**Calculated minimum direct gaps of crystals that contain tin**

This page gathers minimum direct gaps for 12 crystals that contain tin. None of these numbers are measured. They come from HSE06@PBE calculations run in GPAW. All structures used here were first relaxed with rVV10. The mean atomic mass in the table is not a calculated result. It follows directly from the formula.

| crystal | structure | minimum direct gap (eV) | mean atomic mass (u) |
|---|---|---|---|
| GeSnO2 | P4mm | 2.78 | 55.8 |
| GeSnO2 | Cm | 2.69 | 55.8 |
| Sn4NClF4 | Cm | 2.60 | 60.0 |
| GeSnI2Br2 | P2/m | 2.35 | 100.8 |
| GeSn3O4 | P4mm | 2.34 | 61.6 |
| BaSnO2 | Cmc2_1 | 2.02 | 72.0 |
| GeSnS2 | Pmc2_1 | 1.94 | 63.9 |
| SrSnO2 | P4mm | 1.90 | 59.6 |
| GeSnSb4S8 | C2/m | 0.78 | 66.8 |
| GeSnBi4Te8 | P-1 | 0.76 | 146.3 |
| GeSnTeSe | Pm | 0.76 | 99.5 |
| SnPbTeSe | R3m | 0.55 | 133.1 |

If you compare pairs of crystals, the one with the larger minimum direct gap mostly has the lower mean atomic mass. An example that breaks the pattern: GeSnI2Br2 (minimum direct gap 2.35 eV, mean atomic mass 100.8 u) and SrSnO2 (minimum direct gap 1.90 eV, mean atomic mass 59.6 u). Although the minimum direct gap of GeSnI2Br2 is larger, its mean atomic mass is higher. Compare GeSnI2Br2 and GeSn3O4. Their minimum direct gap is close (2.35 eV versus 2.34 eV), while their mean atomic mass is not (100.8 u versus 61.6 u).

A calculated crystal is not always one that can be made. Some of the crystals here exist only on paper, and calculations like these cannot settle the question.